Calculated maximum zone-centre phonon frequency without LO shift and maximum atomic spin moment of crystals of three elements

Using VASP 6.6.1 with r2SCAN, we computed the maximum zone-centre phonon frequency without LO shift and maximum atomic spin moment for a set of 10 crystals of three elements, listed in the table that follows.

| crystal | max. phonon at Γ, no LO shift (cm⁻¹) | max. spin moment of an atom (μB) |
|---|---|---|
| FeRu2Bi (Heusler) | 177.8 | 3.37 |
| MnCdTe2 (R3m) | 179.9 | 4.45 |
| MnAuSi (half-Heusler) | 224.9 | 4.09 |
| MnCr2S4 (spinel) | 364.7 | 4.33 |
| CrCuS2 (R3m) | 408.7 | 3.05 |
| KCrO2 (R-3m) | 561.3 | 2.91 |
| Sr2VO4 (I4/mmm) | 574.1 | 0.99 |
| GaFe3N (Pm-3m) | 638.0 | 2.19 |
| TiVO3 (cubic perovskite) | 658.2 | 2.75 |
| CrBO3 (R-3c) | 1246.5 | 2.90 |

- Crystals with a larger maximum atomic spin moment mostly have a lower maximum zone-centre phonon frequency without LO shift, though the trend is not strict.
- Not every crystal fits, though. CrBO3 has a maximum atomic spin moment of 2.90 μB against 0.99 μB for Sr2VO4, but its maximum zone-centre phonon frequency without LO shift, at 1246.5 cm⁻¹, is higher than the 574.1 cm⁻¹ of Sr2VO4.
- CrBO3 stands out with the highest maximum zone-centre phonon frequency without LO shift in the table (1246.5 cm⁻¹), and FeRu2Bi has the lowest maximum zone-centre phonon frequency without LO shift (177.8 cm⁻¹).